### Computed values for crystals of four elements: net spin moment per atom and band gap on the k-point mesh

The following table gives calculated values for 8 crystals of four elements: the net spin moment per atom and band gap on the k-point mesh, obtained with r2SCAN in VASP. The crystal structures were relaxed beforehand with PBE+U. A gap below 0.1 eV counts as zero.

| crystal | net moment per atom (μB) | gap on the k-point mesh (eV) |
|---|---|---|
| LiVFeO4 (Cmcm) | 0.0 | 0.7 |
| BaHf2Ni2O8 (R-3) | 0.0 | 0.0 |
| Ca8VGe2O14 (C2) | 0.0 | 0.8 |
| Cs2VW3O12 (Cm) | 0.1 | 0.3 |
| Cs2V3CuF12 (C2/m) | 0.1 | 0.0 |
| Ba5CoPb3O12 (Cm) | 0.1 | 0.0 |
| NbMnBi3O9 (P2_1) | 0.2 | 1.2 |
| Li2MnN2O8 (P4bm) | 0.2 | 0.3 |

Sorting the crystals by net spin moment per atom leaves the band gap on the k-point mesh without any clear order, so the two appear unrelated in this set.